For 12 films that contain lead, I calculated the minimum direct gap and electron affinity with LAK as implemented in VASP. The results are collected in the following table. All calculations used structures that had previously been relaxed with PBEsol.

```
crystal,crystal structure,film,minimum direct gap (eV),electron affinity (eV)
Pb2SeS(11-20),R-3m,4.2 Å,2.1,2.961
Pb5TeSe2S2(11-20),R-3m,8.6 Å,1.5,3.330
BaPbH2Cl2(100),–,"9 Å, Pb at the surface",2.8,2.506
PbF2(010),Pnma,7.7 Å,4.9,2.004
Sr3Pb2S5(001),–,"15 Å, Pb at the surface",2.0,3.014
PbS(001),rock salt,8.8 Å,1.4,3.161
Pb3Te2Se(110),I4/mmm,12.7 Å,1.4,3.220
PbCl2(100),Pnma,15.1 Å,3.5,2.632
Pb3SeS2(110),I4/mmm,9.0 Å,1.3,3.200
PbSnS2(10-10),R-3m,5.9 Å,0.7,3.829
SnPb4Se5(010),R-3m,8.6 Å,1.2,3.434
PbSe(110),–,"9 Å, Pb at the surface",1.5,3.395
```

Looking at the electron affinities and minimum direct gaps together, a larger electron affinity is mostly accompanied by a smaller minimum direct gap. For PbSe(110) and Pb3SeS2(110), the trend is reversed: PbSe(110) has the larger electron affinity of the two (3.395 eV and 3.200 eV), but the minimum direct gap of PbSe(110) (1.5 eV) is larger than that of Pb3SeS2(110) (1.3 eV). Of the crystals in the table, PbSnS2(10-10) has the largest electron affinity (3.829 eV) and PbF2(010) the smallest (2.004 eV).